# Point defects in crystals that contain selenium: calculated change in volume per atom and distance to the site's neighbours

The table below gives change in volume per atom and distance to the site's neighbours for 8 point defects in crystals that contain selenium. All values were obtained from rVV10 calculations carried out in VASP 6.6.1.

```
crystal    crystal structure                      defect  change in volume (%)  mean distance to neighbours (Å)
Sn4Se3S5                 R3m                    12.5% Sb                  0.04                            2.731
MoSe2               P6_3/mmc  Ru-doped, cell of 24 atoms                  0.39                            2.540
Sb4Te3Se3               C2/m                    16.7% Cl                  1.11                            3.158
W2Te3Se                 P3m1                    16.7% As                 −3.48                            2.567
PbSe               rock salt                      25% Bi                 −0.20                            3.122
GaTlSeS                P-6m2                      25% Pb                  5.55                            2.814
WSe2                P6_3/mmc  Ge-doped, cell of 54 atoms                  1.22                            2.639
Mo2Te3Se                P3m1                    16.7% Sb                 −1.53                            2.844
```

Among these crystals, GaTlSeS with 25% Pb has the largest change in volume per atom, 5.55 %, and W2Te3Se with 16.7% As the smallest, −3.48 %. Sorting the crystals by distance to the site's neighbours does not bring any clear order into their changes in volume per atom. Averaged over the 3 crystals that contain tellurium, the change in volume per atom is −1.30 %. For the remaining crystals, the average is 1.40 %.